### Change in volume per atom and gap between filled and empty levels of phosphorus-doped crystals that contain oxygen

The table below lists the change in volume per atom and gap between filled and empty levels of 9 phosphorus-doped crystals that contain oxygen. I calculated all values with PBE in the unnamed code.

```
crystal    crystal structure                                                            defect  change in volume (%)  gap between filled and empty levels (eV)
MnO2                  P4_2nm                                         P-doped, cell of 36 atoms                   6.6                                     0.000
MgZnO2                  P3m1                                         P-doped, cell of 36 atoms                   4.1                                     0.000
ZrHfTi2O8               Pmm2                                         P-doped, cell of 24 atoms                  15.4                                     0.755
Mg2As2O7                C2/m                                         P-doped, cell of 33 atoms                  −2.1                                     3.380
AgSbO3                 Fd-3m                                         P-doped, cell of 40 atoms                  −4.2                                     0.000
SiO2                  rutile  P-doped, +1% biaxial strain in the (001) plane, cell of 24 atoms                   4.1                                     0.804
TiO2                P4_2/mnm                                         P-doped, cell of 24 atoms                  11.0                                     0.625
Mg2ZnO3                P-3m1                                         P-doped, cell of 54 atoms                   3.9                                     0.000
MgZnW2O8                  P2                                         P-doped, cell of 24 atoms                  14.9                                     0.451
```

In this table, change in volume per atom and gap between filled and empty levels are not related in any clear way.